# Films with (100) faces and their surface energy and mean nearest-neighbour distance

The table lists the surface energy and mean nearest-neighbour distance of 8 films with (100) faces. All values were calculated with SevenNet-0 in SevenNet.

| crystal | crystal structure | film | surface energy (J/m²) | mean nearest-neighbour distance (Å) |
|---|---|---|---|---|
| LuC2(100) | I4/mmm | 3.5 Å | 0.93 | 1.67 |
| AlFeF5(100) | Immm | 3.6 Å | 0.39 | 1.80 |
| Sr2HfTiO6(100) | I4/m | 8.4 Å | 1.04 | 2.06 |
| TiSi2(100) | Cmcm | 3.5 Å | 1.77 | 2.47 |
| BaCo2Ge2(100) | I4/mmm | 9.9 Å | 0.83 | 2.47 |
| WMoSi4(100) | C2/m | 3.9 Å | 1.55 | 2.60 |
| NbPd3(100) | I4/mmm | 7.9 Å | 1.38 | 2.70 |
| Hf2Si(100) | I4/mcm | 12.9 Å | 2.41 | 2.72 |

In most cases a higher surface energy goes with a larger mean nearest-neighbour distance. This is a tendency, not a law. Not every pair fits. For TiSi2(100) the surface energy is 1.77 J/m² and the mean nearest-neighbour distance is 2.47 Å. For NbPd3(100) they are 1.38 J/m² and 2.70 Å. The mean nearest-neighbour distance of TiSi2(100) is smaller, although its surface energy is higher. The surface energy ranges from 0.39 J/m² for AlFeF5(100) to 2.41 J/m² for Hf2Si(100). For the 3 crystals that contain silicon, the surface energy averages 1.91 J/m². The remaining crystals average 0.91 J/m².